# Density of states near the Fermi level and Fermi velocity across a set of crystals that contain aluminium

For 8 crystals that contain aluminium the table gives density of states near the Fermi level and Fermi velocity. The numbers were calculated with PBE, run in FLEUR. Before these calculations, the structures had been relaxed with r2SCAN. The mean atomic mass is not a calculated result. It follows directly from the formula.

| crystal | structure | DOS within 0.2 eV of the Fermi level (states/eV per atom) | mean Fermi velocity (×10⁵ m/s) | mean atomic mass (u) |
|---|---|---|---|---|
| NbAlN2 | P3m1 | 0.5 | 3.0 | 37.0 |
| AlMoN2 | P3m1 | 0.8 | 2.3 | 37.7 |
| AlRu | CsCl type | 0.8 | 5.6 | 64.0 |
| AlRh | CsCl type | 0.3 | 5.7 | 64.9 |
| AlWAsC | P3m1 | 0.6 | 6.2 | 74.4 |
| GaAlSb2 | Cm | 0.4 | 9.1 | 85.1 |
| AlWMo2 | P2/m | 0.7 | 4.1 | 100.7 |
| AlInBi2 | Amm2 | 0.4 | 8.8 | 139.9 |

The highest Fermi velocity belongs to GaAlSb2, at 9.1 ×10⁵ m/s, and the lowest Fermi velocity to AlMoN2, at 2.3 ×10⁵ m/s. Crystals with a higher mean atomic mass tend to have a higher Fermi velocity as well, though not in every case. Take AlWMo2 and AlRh: the mean atomic mass is higher for AlWMo2 (100.7 u against 64.9 u), but the Fermi velocity is lower (4.1 ×10⁵ m/s against 5.7 ×10⁵ m/s).